Below are the volume per atom and effective electron mass of 14 crystals that contain lead. We calculated them with revTPSS, using VASP.

| crystal | structure | volume per atom (Å³) | electron mass (mₑ) |
|---|---|---|---|
| CdPb4Te4Se | R3m | 31.65 | 0.2 |
| HfPbO3 | cubic perovskite | 14.06 | 0.3 |
| CaMoPb2O6 | Fm-3m | 14.34 | 0.7 |
| MgPbTeSe | P3m1 | 35.03 | 0.4 |
| PbZrO3 | cubic perovskite | 14.47 | 0.3 |
| Sr2PbO4 | I4/mmm | 16.59 | 0.4 |
| Ba2ZrPbO6 | Fm-3m | 15.49 | 0.4 |
| SnPb4Te5 | I4/mmm | 33.69 | 0.1 |
| CdPbSeS | R3m | 24.44 | 0.2 |
| Zn2Hg2PbS5 | Imm2 | 24.39 | 0.4 |
| SnPbO3 | cubic perovskite | 13.81 | 0.2 |
| RbPbI2Br | Pmmm | 45.30 | 0.5 |
| ZrSnPb2O6 | R3m | 14.38 | 0.3 |
| HfSnPb2O6 | P4/mmm | 13.77 | 0.3 |

The largest volume per atom belongs to RbPbI2Br, with 45.30 Å³. The smallest volume per atom belongs to HfSnPb2O6, with 13.77 Å³. Knowing the effective electron mass of a crystal here does not help to guess its volume per atom. Take the averages. The 8 crystals that contain oxygen come to 14.61 Å³ in volume per atom, and the rest to 32.42 Å³.